# Computed maximum shift of a host atom, outward shift of the neighbours and defect formation energy of point defects in crystals that contain zinc

For 16 point defects in crystals that contain zinc, the table gives the maximum shift of a host atom, outward shift of the neighbours and defect formation energy that Quantum ESPRESSO yields at the PBE level.

```json
[
  {"crystal": "LiZn2Au", "crystal structure": "Heusler", "defect": "Au-on-Zn antisite, cell of 32 atoms", "max. shift of a host atom (Å)": 0.10, "mean outward shift of neighbours (Å)": 0.04, "defect formation energy (eV)": 0.07},
  {"crystal": "ZnCu2O4", "crystal structure": "I4_1/amd", "defect": "Cu-on-Zn antisite, cell of 28 atoms", "max. shift of a host atom (Å)": 0.09, "mean outward shift of neighbours (Å)": -0.05, "defect formation energy (eV)": 1.97},
  {"crystal": "Zn6Te2Se3S", "crystal structure": "P3m1", "defect": "Te vacancy (site 1 of 2), cell of 35 atoms", "max. shift of a host atom (Å)": 0.81, "mean outward shift of neighbours (Å)": -0.22, "defect formation energy (eV)": 2.41},
  {"crystal": "K2MgZnF6", "crystal structure": "Fm-3m", "defect": "Mg-on-K antisite, cell of 30 atoms", "max. shift of a host atom (Å)": 0.35, "mean outward shift of neighbours (Å)": 0.00, "defect formation energy (eV)": 2.42},
  {"crystal": "ZnCdTeSe", "crystal structure": "Cm", "defect": "Zn vacancy, +2.25% biaxial strain in the (11-20) plane, cell of 31 atoms", "max. shift of a host atom (Å)": 0.15, "mean outward shift of neighbours (Å)": -0.09, "defect formation energy (eV)": 2.65},
  {"crystal": "Zn3Te2Se", "crystal structure": "Cmc2_1", "defect": "Te vacancy (site 2 of 2), cell of 23 atoms", "max. shift of a host atom (Å)": 1.22, "mean outward shift of neighbours (Å)": -0.04, "defect formation energy (eV)": 2.82},
  {"crystal": "ZnCdO2", "crystal structure": "P3m1", "defect": "O vacancy (next to 1 Cd and 3 Zn), cell of 35 atoms", "max. shift of a host atom (Å)": 0.45, "mean outward shift of neighbours (Å)": 0.02, "defect formation energy (eV)": 3.04},
  {"crystal": "Zn2SeS", "crystal structure": "P-4m2", "defect": "Se vacancy, +3% biaxial strain in the (001) plane, cell of 31 atoms", "max. shift of a host atom (Å)": 0.74, "mean outward shift of neighbours (Å)": -0.12, "defect formation energy (eV)": 3.51},
  {"crystal": "Zn4SeS3", "crystal structure": "P3m1", "defect": "Zn vacancy (site 2 of 4), cell of 31 atoms", "max. shift of a host atom (Å)": 0.21, "mean outward shift of neighbours (Å)": -0.07, "defect formation energy (eV)": 3.61},
  {"crystal": "Li6ZnCl8", "crystal structure": "Fm-3m", "defect": "Zn-on-Li antisite, cell of 30 atoms", "max. shift of a host atom (Å)": 0.15, "mean outward shift of neighbours (Å)": 0.12, "defect formation energy (eV)": 3.83},
  {"crystal": "ZnCd3S4", "crystal structure": "P-43m", "defect": "Cd vacancy, cell of 31 atoms", "max. shift of a host atom (Å)": 0.11, "mean outward shift of neighbours (Å)": -0.08, "defect formation energy (eV)": 3.91},
  {"crystal": "Zn2CdS3", "crystal structure": "P3m1", "defect": "Zn vacancy (site 2 of 4), cell of 35 atoms", "max. shift of a host atom (Å)": 0.09, "mean outward shift of neighbours (Å)": 0.03, "defect formation energy (eV)": 4.15},
  {"crystal": "Zn2CdO3", "crystal structure": "P3m1", "defect": "Cd vacancy (site 2 of 2), cell of 35 atoms", "max. shift of a host atom (Å)": 0.24, "mean outward shift of neighbours (Å)": 0.07, "defect formation energy (eV)": 4.29},
  {"crystal": "ZnSiN2", "crystal structure": "P3m1", "defect": "Si vacancy, cell of 35 atoms", "max. shift of a host atom (Å)": 0.74, "mean outward shift of neighbours (Å)": 0.74, "defect formation energy (eV)": 4.55},
  {"crystal": "MgZn7O8", "crystal structure": "P3m1", "defect": "Zn vacancy (site 6 of 7), cell of 47 atoms", "max. shift of a host atom (Å)": 0.35, "mean outward shift of neighbours (Å)": 0.27, "defect formation energy (eV)": 5.27},
  {"crystal": "MgZnCdO3", "crystal structure": "P-3m1", "defect": "O vacancy (next to 6 Mg), cell of 47 atoms", "max. shift of a host atom (Å)": 0.10, "mean outward shift of neighbours (Å)": 0.10, "defect formation energy (eV)": 5.65}
]
```

For the 3 crystals that contain tellurium, the mean maximum shift of a host atom is 0.73 Å, while the remaining crystals average 0.29 Å. In this table, the outward shift of the neighbours and the maximum shift of a host atom show no clear relation. The study treats neutral defects only and takes the pure elements as the source and sink of exchanged atoms.